# Computed values of density, formation energy and lattice parameter a for crystals of space group P4/nmm that contain tin

For 12 crystals of space group P4/nmm that contain tin, the density, formation energy and lattice parameter a were calculated with r2SCAN in VASP, and the results are collected in the following table. The mean atomic mass given in the table is not a result of the calculations but follows directly from the formula.

| crystal | density (g/cm³) | formation energy (eV/atom) | mean atomic mass (u) | a (Å) |
|---|---|---|---|---|
| MgSnO2 | 4.89 | -1.98 | 43.8 | 3.8684 |
| LiSnP | 3.91 | -0.10 | 52.2 | 3.8268 |
| MgSnP | 4.27 | -0.30 | 58.0 | 3.9115 |
| Al6AuSn | 5.70 | 0.07 | 59.7 | 4.1096 |
| SrSnP | 4.57 | -0.87 | 79.1 | 4.3806 |
| CaCu2Sn2 | 6.39 | -0.31 | 80.9 | 4.3699 |
| Sn2SeS | 5.21 | -0.41 | 87.1 | 4.2008 |
| CsSnP | 3.75 | -0.11 | 94.2 | 4.9837 |
| NiAg2Sn | 9.82 | 0.02 | 98.3 | 4.2382 |
| SnPbTeSe | 7.14 | -0.46 | 133.1 | 4.4340 |
| InAuSn | 9.73 | -0.18 | 143.5 | 4.6854 |
| BaAu2Sn2 | 9.69 | -0.65 | 153.7 | 4.8388 |

The lattice parameter a ranges from 3.8268 Å for LiSnP to 4.9837 Å for CsSnP. In general, a higher mean atomic mass is accompanied by a larger lattice parameter a, although the relation is not strict. The tendency does not hold for Sn2SeS and SrSnP. Here Sn2SeS has the higher mean atomic mass (87.1 u, against 79.1 u for SrSnP), but its lattice parameter a, 4.2008 Å, is smaller than the 4.3806 Å found for SrSnP. Another deviation is observed for SnPbTeSe and CsSnP. Of the two, the higher mean atomic mass belongs to SnPbTeSe, at 133.1 u against 94.2 u, whereas the lattice parameter a of SnPbTeSe is smaller, at 4.4340 Å against 4.9837 Å.